The following table reports calculated mean nearest-neighbour distance and minimum direct gap for 9 crystals that contain selenium, obtained with HSE06+D3 in VASP 6.6.1. The mean atomic mass is included for reference and is fixed by the formula, independent of the calculations.

| crystal | structure | mean atomic mass (u) | mean nearest-neighbour distance (Å) | minimum direct gap (eV) |
|---|---|---|---|---|
| MgPSe3 | R-3 | 58 | 2.2941 | 3.1 |
| ScSiSe3 | P-31m | 62 | 2.3635 | 2.0 |
| Mo2SeS3 | Pm | 61 | 2.4007 | 2.1 |
| SbSe2 | C2/m | 93 | 2.5037 | 1.4 |
| MoSe2 | R3m | 85 | 2.5061 | 2.0 |
| Ga2TeSe | P3m1 | 87 | 2.5063 | 1.3 |
| Zr2Sn2SeS7 | P3m1 | 60 | 2.5702 | 2.0 |
| BiSe2 | C2/m | 122 | 2.5851 | 1.4 |
| ZrSe2 | R-3m | 83 | 2.6833 | 1.9 |

A larger minimum direct gap is, for most of the crystals, accompanied by a lower mean atomic mass. This trend is not without exceptions. BiSe2 has a larger minimum direct gap than Ga2TeSe (1.4 eV against 1.3 eV), yet its mean atomic mass is higher (122 u against 87 u).